**The density and lattice parameter a of crystals of space group P3m1 that contain selenium**

We calculated the density and lattice parameter a of 9 crystals of space group P3m1 that contain selenium with AM05 in VASP, and the results are listed below. Unlike the other columns, the mean atomic mass needs no calculation: it comes straight from the formula.

```
crystal     density (g/cm³)  mean atomic mass (u)  a (Å)
MgCuSe2                 4.4                    61   3.98
Zn2SeS                  4.8                    60   3.89
Ge3TeSeS                5.6                    76   3.96
Cd2TeSe                 5.7                   108   4.47
Sn3TeSeS                6.1                    99   4.25
CdSn2Te2Se              6.7                   114   4.33
Sn2PbTe2Se              7.1                   130   4.41
Hg3Se2S                 7.8                   132   4.30
Pb3TeSeS                8.1                   143   4.36
```

As a rule of thumb, the mean atomic mass tends to be higher where the lattice parameter a is larger. There are exceptions. Cd2TeSe goes against this: its lattice parameter a is larger than that of Hg3Se2S (4.47 Å against 4.30 Å), yet its mean atomic mass is lower (108 u against 132 u).